Crystals that contain tantalum: Young's modulus and bulk modulus

The table below lists the Young's modulus and bulk modulus of 13 crystals that contain tantalum, and every value in it was calculated with SevenNet-l3i5 in SevenNet.

| crystal | Young's modulus (GPa) | bulk modulus (GPa) |
|---|---|---|
| Ta4AlTe8 (F-43m) | 63.76 | 59.0 |
| NaTaP2 (R-3m) | 74.48 | 68.8 |
| LuYZrTa (Pmm2) | 61.88 | 82.2 |
| ScTaFeRu (P4mm) | 121.54 | 136.8 |
| LaTaO4 (Cmmm) | 143.17 | 151.0 |
| Y3TaO7 (Cmmm) | 213.15 | 157.2 |
| TiTaW2Si4 (Pmm2) | 143.48 | 159.8 |
| Ba2TaRuO6 (Fm-3m) | 193.22 | 167.7 |
| LuTaO4 (Cmmm) | 212.63 | 185.3 |
| TiTa2Nb5C4 (P3m1) | 209.61 | 201.5 |
| TaNbP2 (Cm) | 252.66 | 202.5 |
| TiTa2Cr2C5 (I4/mmm) | 374.68 | 264.9 |
| TaVN2 (Imm2) | 300.76 | 265.8 |

If we sort the table by bulk modulus, TaVN2 comes out on top with 265.8 GPa, and Ta4AlTe8 sits at the bottom with 59.0 GPa. As a rule of thumb for this table, a higher bulk modulus mostly comes with a higher Young's modulus, even if not every pair of crystals follows it. We should not expect the rule to hold for every pair. For Ba2TaRuO6 and Y3TaO7, the bulk modulus values are 167.7 GPa and 157.2 GPa, so Ba2TaRuO6 has the higher one, but the Young's modulus values are 193.22 GPa and 213.15 GPa, and the Young's modulus of Ba2TaRuO6 is lower. It can also help to split the table into groups. The 3 crystals that contain titanium have a mean bulk modulus of 208.7 GPa, while the rest have a mean of 147.6 GPa.